## Volume per atom and density of states near the Fermi level of crystals that contain nickel

Calculations with LDA, run in VASP, provide the volume per atom and density of states near the Fermi level of the 10 crystals that contain nickel in the table below.

```
crystal,structure,volume per atom (Å³),DOS within 0.2 eV of the Fermi level (states/eV per atom)
FeCo2Ni3,P2/m,10.2,1.105
NiSiC,half-Heusler,10.2,0.271
LuNiBC,P4/nmm,10.9,0.197
NiCuRu,Imm2,11.5,1.435
LiGaNi,P-62m,11.8,0.408
NiPt,R-3m,12.7,1.605
Ti3NiSi4,Pm,13.5,0.486
NiPd2PtSi4,Pm,13.8,0.258
ZrNi2Sn,P6_3/mmc,15.2,0.683
InNi2Sb,Pmn2_1,15.6,0.358
```

Across the table, the density of states near the Fermi level and the volume per atom vary without any evident connection.

The densities here come from LDA, which usually gives slightly too small volumes and hence slightly too high densities.